**Computed maximum atomic spin moment, density and formation energy for crystals of space group P4/mmm**

The maximum atomic spin moment, density and formation energy in this table came from PBE+rVV10L calculations run in VASP, one for each of the 6 crystals of space group P4/mmm.

| crystal | max. spin moment of an atom (μB) | density (g/cm³) | formation energy (eV/atom) |
|---|---|---|---|
| Mn2FeCo | 2.77 | 8.307 | 0.04 |
| Co6NiPt | 1.73 | 11.033 | -0.02 |
| MnCo | 1.78 | 8.917 | -0.02 |
| Mn2FePt | 3.67 | 11.677 | -0.08 |
| MnPd | 3.74 | 9.242 | -0.25 |
| MnPt | 3.57 | 14.401 | -0.45 |

The highest density in the table belonged to MnPt (14.401 g/cm³), and the lowest density belonged to Mn2FeCo (8.307 g/cm³). On the whole, formation energy and density pulled in opposite directions here. Where the formation energy was higher, the density was mostly lower.

An exception we marked was Co6NiPt. Its formation energy of -0.02 eV/atom was higher than the -0.25 eV/atom of MnPd, but its density of 11.033 g/cm³ came out higher than the 9.242 g/cm³ of MnPd. We grouped together the 3 crystals that contain platinum. Their density averaged 12.370 g/cm³, while the other crystals averaged 8.822 g/cm³.